The table lists the maximum shift of a host atom and density of states near the Fermi level of 6 titanium vacancies. All values were calculated with r2SCAN in the unnamed code.

```
crystal,crystal structure,defect,max. shift of a host atom (Å),DOS within 0.4 eV of the Fermi level (states/eV per atom)
Ti,P6/mmm,"Ti vacancy (14-fold site), cell of 35 atoms",0.0,1.1
Ti5Ni4P4,I4/m,"Ti vacancy (4-fold site), cell of 25 atoms",0.0,0.7
ZrHfTi2N4,I-4m2,"Ti vacancy (site 2 of 2), cell of 31 atoms",0.1,0.4
TiNbSi4,Amm2,"Ti vacancy, cell of 29 atoms",0.2,0.3
Ti3WSi8,Amm2,"Ti vacancy (site 2 of 2), cell of 35 atoms",0.2,0.3
Ti2NbVO8,Cmm2,"Ti vacancy (site 1 of 2), cell of 23 atoms",0.3,0.0
```

A trend links the two properties. When the maximum shift of a host atom is larger, the density of states near the Fermi level is usually lower.